Listed here are 16 crystals of two elements with their effective electron mass and minimum direct gap. These are calculated values, obtained with PBEsol in FLEUR, not measurements. The mean atomic mass is not a result of the calculations. It follows directly from the chemical formula.

```
crystal               electron mass (mₑ)  mean atomic mass (u)  minimum direct gap (eV)
CaF2 (fluorite)                     0.55                    26                     7.50
BaF2 (fluorite)                     0.48                    58                     6.88
HfO2 (I4_1/amd)                     0.58                    70                     4.63
NaH (rock salt)                     0.46                    12                     4.52
ZrO2 (P2_1/c)                       1.39                    41                     3.66
MgO (wurtzite)                      0.34                    20                     3.36
SrO2 (I4/mmm)                       0.59                    40                     2.79
TiO2 (P4_2/nmc)                     0.69                    27                     2.46
K2Se (antifluorite)                 0.32                    52                     2.30
K2Te (antifluorite)                 0.29                    69                     2.22
Na2Te (antifluorite)                0.21                    58                     2.03
GaN (wurtzite)                      0.17                    42                     1.90
Sc2Se3 (P-3m1)                      0.57                    65                     1.80
Si2Ge (P-3m1)                       0.27                    43                     1.16
SiGe (I-4m2)                        0.26                    50                     0.48
Na3Sb (P6_3/mmc)                    0.07                    48                     0.44
```

Of the crystals listed, CaF2 has the largest minimum direct gap, at 7.50 eV, and Na3Sb has the smallest minimum direct gap, at 0.44 eV. As a rule, crystals with a larger effective electron mass also have a larger minimum direct gap, though the tendency is not strict. One exception is TiO2. Its effective electron mass is larger than that of BaF2 (0.69 mₑ against 0.48 mₑ), yet its minimum direct gap is smaller (2.46 eV against 6.88 eV). A similar effective electron mass does not guarantee a similar minimum direct gap. For HfO2 and Sc2Se3 the effective electron mass is 0.58 mₑ and 0.57 mₑ, while the minimum direct gap is 4.63 eV and 1.80 eV.